Exercise: formation energy, density, volume per atom and effective electron mass for a set of crystals that contain yttrium

We calculated the formation energy, density, volume per atom and effective electron mass for 11 crystals that contain yttrium with r2SCAN in VASP. The results are given in the table.

| crystal | formation energy (eV/atom) | density (g/cm³) | volume per atom (Å³) | electron mass (mₑ) |
|---|---|---|---|---|
| YAlO3 (R-3c) | -3.68 | 5.395 | 10.1 | 1.011 |
| Na2YAgBr6 (Fm-3m) | -1.62 | 3.501 | 34.3 | 0.394 |
| LaYAl2O6 (P-3m1) | -3.47 | 4.978 | 12.6 | 0.412 |
| YGaP2 (P-4m2) | -0.73 | 3.584 | 25.6 | 0.396 |
| NaLiY2Te4 (Cm) | -1.54 | 4.931 | 30.2 | 0.429 |
| YInS2 (R3m) | -1.62 | 4.280 | 26.0 | 0.579 |
| YScO3 (R32) | -3.85 | 4.599 | 13.1 | 2.420 |
| La2LuY3O9 (P3m1) | -3.80 | 6.656 | 14.4 | 1.078 |
| Y2ScInN4 (Cmme) | -1.50 | 6.087 | 13.4 | 0.333 |
| LaYSc2O6 (R32) | -3.83 | 5.306 | 12.9 | 0.931 |
| Y2GaInN4 (Pm) | -0.99 | 5.503 | 15.8 | 0.141 |

The largest effective electron mass in the table belonged to YScO3, at 2.420 mₑ, while Y2GaInN4 had the smallest effective electron mass, at 0.141 mₑ. Crystals with a larger effective electron mass mostly had a lower formation energy, though the tendency was not strict. For YGaP2 compared with Y2ScInN4, the tendency was reversed. The effective electron mass was 0.396 mₑ against 0.333 mₑ, while the formation energy was -0.73 eV/atom against -1.50 eV/atom, so YGaP2 had the larger effective electron mass and still the higher formation energy. We split the table into the 5 crystals that contain oxygen and the others. The mean effective electron mass was 1.170 mₑ for the first group and 0.379 mₑ for the second.